# Calculated band gaps of crystals that contain oxygen

None of the numbers below were measured. The band gaps of these 14 crystals that contain oxygen were calculated with PBE in GPAW 26.7.0. Before these calculations, the structures had been relaxed with PBEsol. The average atomic mass comes from the chemical formula rather than from the calculations.

| crystal | mean atomic mass (u) | band gap (eV) |
|---|---|---|
| Na2NbNO6 (R32) | 24.9 | 1.9 |
| Ti2O3 (R-3c) | 28.7 | 0.0 |
| Mn4S5O3 (Pm) | 35.7 | 0.0 |
| CaHfAl2O6 (Imm2) | 36.9 | 4.2 |
| LuYAl2O6 (P4/mmm) | 41.4 | 3.0 |
| Zn3In2GeO8 (Cm) | 44.7 | 0.9 |
| Cd2SiO4 (Pbam) | 45.3 | 1.1 |
| Sr2ZrSnO6 (P4/m) | 48.1 | 3.4 |
| ZrHfNb2O8 (I-42m) | 48.6 | 0.0 |
| Zr2HfTiS4O4 (C2) | 50.1 | 0.6 |
| ZrHf2TiO8 (P-4m2) | 52.0 | 2.4 |
| Ba2CoMoO6 (P4/mmm) | 52.6 | 0.0 |
| CdSnO3 (Pnma) | 55.8 | 0.9 |
| SrRhPbO4 (I4mm) | 66.0 | 0.0 |

Sorting the crystals by band gap does not bring any clear order to their mean atomic masses.